The density, volume per atom and band gap in this table were calculated for 6 crystals of 5 elements with PBEsol. The calculations were run in VASP 6.6.1. The mean atomic mass is not a result of the calculations but follows directly from the formula. With PBEsol, the calculated band gaps tend to be smaller than those found by measurement.

\begin{tabular}{lrrrrr}
\hline
crystal & structure & density (g/cm³) & mean atomic mass (u) & volume per atom (Å³) & band gap (eV) \\
\hline
Mg2Zn2SiSnO8 & C2/m & 4.982 & 32 & 10.811 & 1.88 \\
MgSiGeSnN4 & Pm & 4.928 & 37 & 12.625 & 0.85 \\
Zn2Cd2GeSnO8 & Pmm2 & 6.497 & 48 & 12.321 & 0.58 \\
CsRbMnHgF6 & F-43m & 4.966 & 59 & 19.659 & 1.23 \\
TaNbSbAs2P & Cm & 8.676 & 96 & 18.387 & 0.00 \\
Cu4Hg2GeSnTe8 & Amm2 & 6.729 & 117 & 28.803 & 0.00 \\
\hline
\end{tabular}

Cu4Hg2GeSnTe8 shows the largest volume per atom in the table (28.803 Å³), while the smallest belongs to Mg2Zn2SiSnO8 (10.811 Å³). Taken as a whole, the table shows a tendency for the volume per atom to be larger in crystals whose mean atomic mass is higher. Zn2Cd2GeSnO8 goes against this trend. Its mean atomic mass is higher than that of MgSiGeSnN4, 48 u against 37 u. Yet its volume per atom is smaller, 12.321 Å³ against 12.625 Å³.